Crystals of space group P-4m2: calculated effective electron mass, maximum zone-centre phonon frequency without LO shift, mean nearest-neighbour distance and minimum optical phonon frequency

For 9 crystals of space group P-4m2, the effective electron mass, maximum zone-centre phonon frequency without LO shift, mean nearest-neighbour distance and minimum optical phonon frequency given below were calculated with PBE using SIESTA 5.4.2.

```
crystal,electron mass (mₑ),"max. phonon at Γ, no LO shift (cm⁻¹)",mean nearest-neighbour distance (Å),min. optical phonon at Γ (cm⁻¹)
ZrHfO4,0.88,644,2.078,43
ScBN2,0.67,778,1.787,198
GaBP2,0.38,690,2.161,88
MgZnSe2,0.14,307,2.545,79
Zn2SeS,0.13,295,2.393,67
Al2SbAs,0.11,353,2.573,82
GaAlAs2,0.06,364,2.492,88
Ga2AsP,0.05,350,2.437,71
AlInAs2,0.05,342,2.549,71
```

Crystals with a larger mean nearest-neighbour distance mostly have a smaller effective electron mass. The tendency does not hold for Al2SbAs and Ga2AsP. Although Al2SbAs has the larger mean nearest-neighbour distance, 2.573 Å compared with 2.437 Å, its effective electron mass of 0.11 mₑ is larger than the 0.05 mₑ of Ga2AsP. Of the crystals listed, 4 contain arsenic. Their mean effective electron mass is 0.07 mₑ, compared with 0.44 mₑ for the others.